The table below lists the density, volume per atom, density of states near the Fermi level and formation energy of 9 crystals of space group P-6m2 that contain tin, calculated with PBEsol in VASP 6.6.1.

| crystal | density (g/cm³) | volume per atom (Å³) | DOS within 0.2 eV of the Fermi level (states/eV per atom) | formation energy (eV/atom) |
|---|---|---|---|---|
| Mn3Fe3Sn2 | 8.971 | 13.2 | 0.78 | 0.0550 |
| Au2PdSn | 12.708 | 20.2 | 0.47 | -0.0051 |
| SnSbF | 7.147 | 20.1 | 0.47 | -0.7761 |
| InAu2HgSn | 12.049 | 22.8 | 0.38 | -0.1435 |
| Zr2SnO3 | 6.929 | 13.9 | 0.52 | -2.2262 |
| ZnAl2SnO6 | 5.006 | 11.1 | 0.09 | -1.8843 |
| AgAu4Sn | 15.527 | 18.1 | 0.23 | -0.0383 |
| Ag3Pd3Sn2 | 10.906 | 16.8 | 0.43 | -0.2657 |
| Ga2NiSnO6 | 6.203 | 11.1 | 0.11 | -1.3476 |

The density and the volume per atom tend to increase together: crystals with a higher density mostly show a larger volume per atom. AgAu4Sn departs from this tendency: its density is higher than that of InAu2HgSn (15.527 g/cm³ against 12.049 g/cm³), yet its volume per atom is smaller (18.1 Å³ against 22.8 Å³). The relation used throughout is that density equals mean atomic mass over volume per atom. Expressed in u and Å³, this ratio is converted to g/cm³ by a factor of 1.6605. The 3 crystals that contain oxygen have a mean volume per atom of 12.0 Å³, against 18.5 Å³ for the remaining crystals.